# Minimum direct gaps of crystals of space group R3 that contain oxygen from calculation

For 12 crystals of space group R3 that contain oxygen, we calculated the minimum direct gaps with PBE0@PBE, using GPAW 26.7.0. The results are given below. Structural relaxation had been carried out with r2SCAN before the present calculations. Unlike the other columns, the mean atomic mass is derived from the formula rather than calculated.

| crystal | minimum direct gap (eV) | mean atomic mass (u) |
|---|---|---|
| CsHgAs3O6 | 3.8 | 59 |
| NaLiNb2O6 | 6.0 | 31 |
| Na2BiSbO6 | 4.0 | 47 |
| Zn2SiSnO6 | 5.2 | 37 |
| MgHfCdGeO6 | 5.5 | 48 |
| Mg2HfGeO6 | 6.6 | 40 |
| ZnCdSiGeO6 | 5.2 | 37 |
| Mg2GeSnO6 | 5.9 | 34 |
| Y2GaInO6 | 5.3 | 46 |
| NaNb2AgO6 | 5.0 | 41 |
| CsCdAs3O6 | 4.7 | 51 |
| CsZnAs3O6 | 5.1 | 47 |

The mean atomic mass mostly decreases as the minimum direct gap increases. Compared with NaNb2AgO6, MgHfCdGeO6 has a larger minimum direct gap (5.5 eV against 5.0 eV) but a higher mean atomic mass (48 u against 41 u), contrary to the trend.